Band gap and shear modulus for a set of crystals of space group P3m1

The band gap and shear modulus given below were computed for 11 crystals of space group P3m1 at the optB88-vdW level, with CP2K 2026.2 used for all runs.

| crystal | band gap (eV) | shear modulus (GPa) |
|---|---|---|
| BaIBr | 3.77 | 5.29 |
| GeIBr | 2.18 | 9.97 |
| SnIBr | 1.95 | 7.40 |
| Ge3I5Br | 1.59 | 8.60 |
| BaZrS3 | 1.21 | 17.43 |
| InAlN2 | 0.86 | 75.30 |
| SiSeS | 0.71 | 27.82 |
| Mo2SeS3 | 0.68 | 35.98 |
| AlGaInAs3 | 0.00 | 32.62 |
| TiSeS | 0.00 | 24.91 |
| AlInSbAs | 0.00 | 25.23 |

A higher shear modulus mostly goes together with a smaller band gap in this table. Exceptions exist, such as InAlN2 compared with TiSeS. The shear modulus of InAlN2 (75.30 GPa) is higher than that of TiSeS (24.91 GPa), but its band gap (0.86 eV) is larger than 0.00 eV.

Likewise, for Mo2SeS3 and AlInSbAs the shear modulus is higher for Mo2SeS3 (35.98 GPa against 25.23 GPa), while the band gap of Mo2SeS3 is larger (0.68 eV against 0.00 eV). The highest shear modulus in the table is found for InAlN2 (75.30 GPa), and the lowest shear modulus for BaIBr (5.29 GPa). A mean shear modulus of 44.38 GPa is obtained for the 3 crystals that contain indium, compared with 17.18 GPa for the others.